**Calculated change in volume per atom, distance to the site's neighbours and density of states near the Fermi level of point defects in crystals that contain tin**

This table contains 8 point defects in crystals that contain tin. Their change in volume per atom, distance to the site's neighbours and density of states near the Fermi level were computed in the unnamed plane-wave code with PBEsol.

| crystal | crystal structure | defect | change in volume (%) | mean distance to neighbours (Å) | DOS within 0.4 eV of the Fermi level (states/eV per atom) |
|---|---|---|---|---|---|
| Si3Ge2SnC2 | P3m1 | Ga-doped, cell of 32 atoms | -2.125 | 2.0661 | 0.128 |
| AuSn | NiAs type | 25% Y | 1.759 | 2.9002 | 0.431 |
| Si3Sn2 | R-3m | Al-doped, cell of 30 atoms | -1.316 | 2.5474 | 0.127 |
| CuPd2Sn | P4/mmm | 25% Pb | 1.378 | 2.8165 | 0.393 |
| GeSn | P3m1 | 25% Bi | 5.042 | 2.8225 | 0.353 |
| CuSn2Sb3 | Cc | Ge-doped, cell of 36 atoms | -1.030 | 2.7042 | 0.182 |
| Ti5Sn3 | P6_3/mcm | Hf-doped, cell of 32 atoms | 0.618 | 3.2091 | 0.905 |
| Sn4As3 | R-3m | Sb-doped, cell of 28 atoms | 1.373 | 2.9911 | 0.353 |

Crystals with a larger distance to the site's neighbours tend to have a higher density of states near the Fermi level as well. Against the trend, a larger distance to the site's neighbours is found for Sb-doped Sn4As3 than for CuPd2Sn with 25% Pb (2.9911 Å and 2.8165 Å), whereas the density of states near the Fermi level of Sb-doped Sn4As3 is lower: 0.353 states/eV per atom, compared with 0.393 states/eV per atom. The density of states near the Fermi level ranges from 0.127 states/eV per atom for Al-doped Si3Sn2 to 0.905 states/eV per atom for Hf-doped Ti5Sn3.